A table of density, band gap, bulk modulus and mean nearest-neighbour distance for crystals with the zinc-blende structure

Below are 13 crystals with the zinc-blende structure with their density, band gap, bulk modulus and mean nearest-neighbour distance, each calculated with PW91 using SIESTA 5.4.2.

<table>
<tr><th>crystal</th><th>density (g/cm³)</th><th>band gap (eV)</th><th>bulk modulus (GPa)</th><th>mean nearest-neighbour distance (Å)</th></tr>
<tr><td>HgSe</td><td>7.81</td><td>0.00</td><td>58</td><td>2.68</td></tr>
<tr><td>InN</td><td>6.49</td><td>0.00</td><td>112</td><td>2.20</td></tr>
<tr><td>HgTe</td><td>7.45</td><td>0.00</td><td>43</td><td>2.87</td></tr>
<tr><td>CdO</td><td>6.27</td><td>0.00</td><td>99</td><td>2.23</td></tr>
<tr><td>InAs</td><td>5.28</td><td>0.00</td><td>49</td><td>2.69</td></tr>
<tr><td>GeSn</td><td>5.21</td><td>0.00</td><td>44</td><td>2.71</td></tr>
<tr><td>SiSn</td><td>4.30</td><td>0.33</td><td>59</td><td>2.64</td></tr>
<tr><td>CdSe</td><td>5.43</td><td>0.58</td><td>48</td><td>2.67</td></tr>
<tr><td>SiGe</td><td>3.72</td><td>0.72</td><td>72</td><td>2.44</td></tr>
<tr><td>ZnO</td><td>5.50</td><td>0.84</td><td>121</td><td>2.00</td></tr>
<tr><td>CdS</td><td>4.68</td><td>1.15</td><td>56</td><td>2.55</td></tr>
<tr><td>MgTe</td><td>3.62</td><td>2.41</td><td>35</td><td>2.83</td></tr>
<tr><td>MgO</td><td>2.70</td><td>3.38</td><td>108</td><td>2.01</td></tr>
</table>

In the series CdO 0.00 eV, CdS 1.15 eV, CdSe 0.58 eV, with one element changing down its group, the band gap does not follow a single direction. In general, crystals with a larger band gap have a lower density, although the relation is only approximate. One exception is ZnO, with a band gap of 0.84 eV and a density of 5.50 g/cm³, compared with GeSn, with a band gap of 0.00 eV and a density of 5.21 g/cm³. Its band gap is larger, but its density is higher.